## Density, band gap and mean nearest-neighbour distance for a set of crystals that contain oxygen

We consider here 12 crystals that contain oxygen, whose density, band gap and mean nearest-neighbour distance were computed with PBEsol in VASP and are listed in the table that follows.

| crystal | density (g/cm³) | band gap (eV) | mean nearest-neighbour distance (Å) |
|---|---|---|---|
| La2AuO4 (I4/mmm) | 8.51 | 0.00 | 2.255 |
| Ca2NbPbO6 (P4/mmm) | 5.56 | 0.00 | 2.190 |
| CsLaTi2O6 (P4/mmm) | 6.21 | 1.61 | 2.128 |
| MgZnO2 (Pmmn) | 5.29 | 2.32 | 2.105 |
| InAu3O2 (Pmma) | 10.96 | 0.00 | 2.084 |
| Sr2CaMoO6 (I4/m) | 4.97 | 2.31 | 2.079 |
| K2WO4 (C2/m) | 4.24 | 4.54 | 2.040 |
| TiInO3 (R3c) | 6.15 | 0.00 | 1.999 |
| Mn3O4 (I4_1/amd) | 4.90 | 0.00 | 1.945 |
| VO2 (P2_1/c) | 5.09 | 0.00 | 1.920 |
| Ti3GeO8 (P312) | 2.06 | 3.52 | 1.777 |
| K2Si4O9 (P-1) | 2.31 | 4.55 | 1.750 |

No crystal in the table exceeds La2AuO4 in mean nearest-neighbour distance (2.255 Å), and none falls below K2Si4O9 (1.750 Å). A higher density tends to accompany a larger mean nearest-neighbour distance in this table. Compare InAu3O2 with Ca2NbPbO6. With 10.96 g/cm³ against 5.56 g/cm³, InAu3O2 has a higher density, yet its mean nearest-neighbour distance of 2.084 Å is smaller than the 2.190 Å of Ca2NbPbO6. Likewise, VO2 has a higher density than K2WO4 (5.09 g/cm³ and 4.24 g/cm³ respectively), but the mean nearest-neighbour distance of VO2, at 1.920 Å, is smaller than that of K2WO4, at 2.040 Å.